Calculated band gaps of crystals that contain tungsten

The table below lists the band gaps of 11 crystals that contain tungsten, calculated with LDA in the unnamed code. The mean atomic mass is not a result of the calculations. It follows directly from the formula.

| crystal | mean atomic mass (u) | band gap (eV) |
|---|---|---|
| K2WO4 (C2/m) | 46.6 | 4.60 |
| LaWN3 (P2_1/m) | 73.0 | 1.68 |
| WO3 (P2_1/c) | 58.0 | 1.47 |
| WO3 (Pbcm) | 58.0 | 1.09 |
| WO3 (P4/ncc) | 58.0 | 1.07 |
| LaWN3 (R3c) | 73.0 | 0.94 |
| WS2 (P6_3/mmc) | 82.7 | 0.84 |
| WO3 (P6/mmm) | 58.0 | 0.59 |
| WSi (CsCl type) | 106.0 | 0.00 |
| WC (P-6m2) | 97.9 | 0.00 |
| WGe2 (Pnma) | 109.7 | 0.00 |

- In most cases, the crystal with the higher mean atomic mass has the smaller band gap.
- An example that does not fit is LaWN3 (P2_1/m), whose mean atomic mass (73.0 u) is higher than that of WO3 (P4/ncc) (58.0 u), although its band gap (1.68 eV) is larger than that of WO3 (P4/ncc) (1.07 eV).
- For the 5 entries that contain oxygen, the band gap averages 1.76 eV. The remaining entries average 0.58 eV.

Band gaps calculated with LDA are usually smaller than measured ones.